Computed formation energy, mean nearest-neighbour distance and density of selected crystals of two elements

Listed are 14 crystals of two elements together with their formation energy, mean nearest-neighbour distance and density. The values were calculated in VASP with PBE. The mean atomic mass in the table is not a result of the calculations but follows directly from the chemical formula.

```
crystal	structure	formation energy (eV/atom)	mean nearest-neighbour distance (Å)	mean atomic mass (u)	density (g/cm³)
Ta7Co6	R-3m	-0.2547	2.5573	124.6	14.43
SnBi4	I4/mmm	0.1234	3.3629	190.9	10.10
FeMo7	Im-3m	0.0600	2.7084	90.9	9.87
CaBi3	Cu3Au type	-0.3820	3.5364	166.8	8.85
FeCo3	P-3m1	0.0463	2.4688	58.2	8.72
InN	rock salt	0.3052	2.3540	64.4	8.20
Ag2Se	P2_12_12_1	-0.0718	2.6778	98.2	7.94
Ga5Mo2	P4/mbm	-0.0969	2.6977	77.2	7.87
InN	WC type	0.6642	2.3918	64.4	7.87
CuSe	wurtzite	-0.1160	2.3789	71.3	5.68
NiSi	rock salt	0.0149	2.3704	43.4	5.41
Si5Sn2	Imma	0.1126	2.4451	54.0	3.79
Si5Sn	Cmc2_1	0.1860	2.3981	43.2	2.97
Si9Ge	Cm	0.0056	2.3707	32.5	2.61
```

The density and the mean atomic mass tend to increase together: where the density is higher, the mean atomic mass is mostly higher too. FeCo3 and Ga5Mo2 illustrate that the relation is not strict: FeCo3 has the higher density of the two (8.72 g/cm³ against 7.87 g/cm³), yet the lower mean atomic mass (58.2 u against 77.2 u).

A larger volume per atom, 16.3 Å³ against 11.1 Å³, makes Ga5Mo2 less dense than FeCo3, although the atoms of Ga5Mo2 are heavier on average. Although the density of CaBi3 (8.85 g/cm³) is close to that of FeCo3 (8.72 g/cm³), their mean atomic mass values, 166.8 u and 58.2 u, are distinctly different. With 14.43 g/cm³, Ta7Co6 shows the highest density of the set, while Si9Ge, with 2.61 g/cm³, shows the lowest. Of the crystals listed, 4 contain silicon. Their density averages 3.70 g/cm³, while the remaining crystals average 8.95 g/cm³.

The volumes obtained with PBE typically exceed measured ones by a small amount. The densities are correspondingly slightly too low.